# Data set: density and volume per atom of crystals of space group R-3m

MACE was used with MACE-MPA-0 to calculate the density and volume per atom of the 18 crystals of space group R-3m tabulated below. The column giving mean atomic mass is obtained from each formula and is not an outcome of the calculations.

<table>
<tr><th>crystal</th><th>density (g/cm³)</th><th>volume per atom (Å³)</th><th>mean atomic mass (u)</th></tr>
<tr><td>Li4Mg2SnPb</td><td>4.345</td><td>19.2</td><td>50</td></tr>
<tr><td>Mg3Cu2O5</td><td>4.787</td><td>9.7</td><td>28</td></tr>
<tr><td>Li3NbGa3O8</td><td>4.796</td><td>10.4</td><td>30</td></tr>
<tr><td>ZrVH4</td><td>5.102</td><td>7.9</td><td>24</td></tr>
<tr><td>BaBeTe2</td><td>5.613</td><td>29.7</td><td>100</td></tr>
<tr><td>TiVN2</td><td>5.870</td><td>9.0</td><td>32</td></tr>
<tr><td>ScInN2</td><td>6.405</td><td>12.2</td><td>47</td></tr>
<tr><td>GdZnPO</td><td>6.537</td><td>17.1</td><td>67</td></tr>
<tr><td>InAlN2</td><td>6.573</td><td>10.7</td><td>42</td></tr>
<tr><td>YFe3</td><td>6.844</td><td>15.6</td><td>64</td></tr>
<tr><td>AgBiS2</td><td>6.970</td><td>22.7</td><td>95</td></tr>
<tr><td>TlBiS2</td><td>7.064</td><td>28.1</td><td>119</td></tr>
<tr><td>Nb5C2N3</td><td>7.883</td><td>11.2</td><td>53</td></tr>
<tr><td>TaNb4N5</td><td>9.364</td><td>11.0</td><td>62</td></tr>
<tr><td>Pd2PtSn4</td><td>9.480</td><td>22.1</td><td>126</td></tr>
<tr><td>TaAgN2</td><td>9.511</td><td>13.8</td><td>79</td></tr>
<tr><td>RhRu3</td><td>11.985</td><td>14.1</td><td>102</td></tr>
<tr><td>PtRu3</td><td>14.369</td><td>14.4</td><td>125</td></tr>
</table>

Across the set, volume per atom ranges from 7.9 Å³ for ZrVH4 to 29.7 Å³ for BaBeTe2. Crystals with a higher mean atomic mass generally also have a larger volume per atom, although the pattern is not without exceptions. TaAgN2 and Li4Mg2SnPb go against this tendency. The mean atomic mass of TaAgN2 is higher (79 u compared with 50 u), but its volume per atom, at 13.8 Å³, is smaller than the 19.2 Å³ of Li4Mg2SnPb. PtRu3 is a further exception: its mean atomic mass of 125 u is higher than the 95 u of AgBiS2, yet its volume per atom of 14.4 Å³ is smaller than that of AgBiS2 (22.7 Å³). BaBeTe2 (100 u) and RhRu3 (102 u) are almost matched in mean atomic mass, yet their volume per atom differs noticeably, at 29.7 Å³ and 14.1 Å³ respectively. Splitting the table, the 6 crystals that contain nitrogen average 11.3 Å³ in volume per atom, and the remainder 17.6 Å³.